Calculated work function and surface energy for films with (001) faces that contain sulfur

Here you will find 7 films with (001) faces that contain sulfur together with their work function and surface energy. Every value comes from an r2SCAN calculation run in the unnamed plane-wave code.

\begin{tabular}{lrrrr}
\hline
crystal & crystal structure & film & work function (eV) & surface energy (J/m²) \\
\hline
Sn4S5(001) & I4/m & 11.1 Å & 4.715 & 0.21 \\
NiSbS(001) & P2\_13 & 8.8 Å & 4.698 & 0.50 \\
YbS(001) & rock salt & 8.5 Å & 2.306 & 0.67 \\
CuAsS(001) & Pnma & 10.7 Å & 4.989 & 1.05 \\
RuS2(001) & Pnnm & 3.6 Å & 5.483 & 1.08 \\
NbPS(001) & Immm & 18.0 Å & 5.305 & 1.34 \\
CoMo2S4(001) & C2/m & 10.8 Å & 5.251 & 2.09 \\
\hline
\end{tabular}

There is a general trend in the table for the surface energy to be higher where the work function is larger. An example that goes the other way: the work function of Sn4S5(001) (4.715 eV) is larger than that of YbS(001) (2.306 eV), and still Sn4S5(001) has a lower surface energy, 0.21 J/m² compared with 0.67 J/m².